# Surface energy, minimum direct gap and ionisation energy of films with (110) faces

The table covers 9 films with (110) faces. Its columns give the surface energy, minimum direct gap and ionisation energy, computed with r2SCAN in the unnamed code.

| crystal | crystal structure | film | surface energy (J/m²) | minimum direct gap (eV) | ionisation energy (eV) |
|---|---|---|---|---|---|
| Pb2SeS(110) | P4mm | 9.2 Å | 0.276 | 1.20 | 4.69 |
| Ga2GeTe(110) | I-42d | 12.6 Å | 0.606 | 1.02 | 4.81 |
| AlN(110) | zinc blende | 4.6 Å | 2.611 | 2.72 | 5.30 |
| Sc3In2N5(110) | C2/m | 9.1 Å | 2.368 | 1.00 | 4.10 |
| BSbO4(110) | I4_1/amd | 6.7 Å | 1.377 | 2.09 | 8.45 |
| YSc2N3(110) | I4/mmm | 4.6 Å | 1.124 | 0.78 | 3.04 |
| BeSnAs2(110) | I-42d | 4.0 Å | 0.683 | 1.44 | 5.37 |
| TiNiGe(110) | half-Heusler | 9.9 Å | 2.399 | 0.29 | 4.29 |
| WSiO4(110) | I4_1md | 4.3 Å | 0.960 | 0.90 | 5.98 |

Do not look for a pattern between surface energy and ionisation energy here. The table shows none. 3 crystals in the table contain nitrogen. Their mean surface energy is 2.034 J/m². The rest average 1.050 J/m².